Crystals that contain nitrogen: minimum direct gaps

Listed: minimum direct gaps of 10 crystals that contain nitrogen, computed with PW91 in GPAW 26.7.0. The crystal structures had been relaxed with a different method, PBEsol, before these calculations. No calculation was needed for the mean atomic mass, which follows directly from the formula.

| crystal | mean atomic mass (u) | minimum direct gap (eV) |
|---|---|---|
| AlIn5N6 (P31m) | 57.09 | 0.33 |
| CaInTlN2 (Cm) | 77.46 | 0.38 |
| LiFeN (P6_3mc) | 25.60 | 0.54 |
| InAlN2 (P3m1) | 42.45 | 0.71 |
| InBN2 (P3m1) | 38.41 | 0.85 |
| Ge3N4 (Fd-3m) | 39.13 | 2.24 |
| AlGa4N5 (I-4) | 37.59 | 2.34 |
| ScAlN2 (R-3m) | 24.99 | 2.59 |
| Si3N4 (Fd-3m) | 20.04 | 3.45 |
| BN (zinc blende) | 12.41 | 8.88 |

- A larger minimum direct gap mostly goes with a lower mean atomic mass here.
- Against this trend, the mean atomic mass of Ge3N4 (39.13 u) is higher than that of LiFeN (25.60 u), even though the minimum direct gap of Ge3N4 (2.24 eV) is larger than that of LiFeN (0.54 eV).
- A mean minimum direct gap of 0.57 eV is found for the 4 crystals that contain indium, against 3.34 eV for the rest.